**Tabulated maximum shift of a host atom and defect formation energy of point defects in crystals that contain aluminium**

Listed below are 8 point defects in crystals that contain aluminium together with their maximum shift of a host atom and defect formation energy, as calculated with PBEsol using Quantum ESPRESSO.

| crystal | crystal structure | defect | max. shift of a host atom (Å) | defect formation energy (eV) |
|---|---|---|---|---|
| AlGaIn2O6 | P-6m2 | Ga interstitial, cell of 31 atoms | 1.069 | 4.575 |
| AlGaIn2N4 | Pm | Al interstitial, cell of 33 atoms | 0.973 | 4.072 |
| Al4Ga2As5P | P3m1 | Al vacancy (site 4 of 4), cell of 35 atoms | 0.273 | 3.852 |
| Sc5AlInN7 | Cm | Sc vacancy (site 4 of 5), cell of 27 atoms | 0.183 | 9.394 |
| ScAlInN3 | P3m1 | Sc-on-Al antisite (site 2 of 2), cell of 36 atoms | 0.170 | -1.219 |
| Al4Co3Ir | P4/mmm | Ir vacancy, cell of 31 atoms | 0.114 | 1.997 |
| Al2GaN3 | P3m1 | N vacancy (next to 1 Al and 3 Ga), cell of 23 atoms | 0.079 | 3.815 |
| Al4CuRu | R-3m | Ru vacancy, cell of 23 atoms | 0.019 | 1.497 |

A crystal with a higher defect formation energy usually also has a larger maximum shift of a host atom, with some exceptions. The trend does not hold for the Sc vacancy in Sc5AlInN7 and the Al interstitial in AlGaIn2N4. Although the defect formation energy of the Sc vacancy in Sc5AlInN7 is higher, at 9.394 eV compared with 4.072 eV, its maximum shift of a host atom is smaller: 0.183 Å against 0.973 Å. Among these crystals, the Sc vacancy in Sc5AlInN7 has the highest defect formation energy, at 9.394 eV, and the Sc-on-Al antisite in ScAlInN3 the lowest, at -1.219 eV.